For 14 crystals that contain indium, the band gap and mean nearest-neighbour distance were calculated with r2SCAN using VASP, and the results are collected in the table below.

| crystal | structure | band gap (eV) | mean nearest-neighbour distance (Å) |
|---|---|---|---|
| La2MgIn9 | P-3m1 | 0.000 | 3.27 |
| GaInSiO4 | C2/m | 0.000 | 1.85 |
| In2Cu3Sb | Amm2 | 0.000 | 2.64 |
| In4Sb2AsP | P3m1 | 0.000 | 2.68 |
| In2CuAgTe2Se2 | C2 | 0.217 | 2.56 |
| InCd2CuS4 | I-42m | 0.613 | 2.40 |
| In2CdTe4 | P1 | 0.838 | 2.80 |
| Sc3InN4 | I4/mmm | 0.998 | 2.25 |
| Sc4InN5 | Immm | 1.005 | 2.24 |
| AlInAs2 | Cm | 1.131 | 2.50 |
| K3NaIn4Te8 | P422 | 1.252 | 3.04 |
| ScAlIn2N4 | P3m1 | 1.336 | 2.04 |
| InI | zinc blende | 2.248 | 3.39 |
| Na3InF6 | Fm-3m | 5.727 | 2.25 |

Sorting by band gap does not bring the mean nearest-neighbour distance into any recognisable order.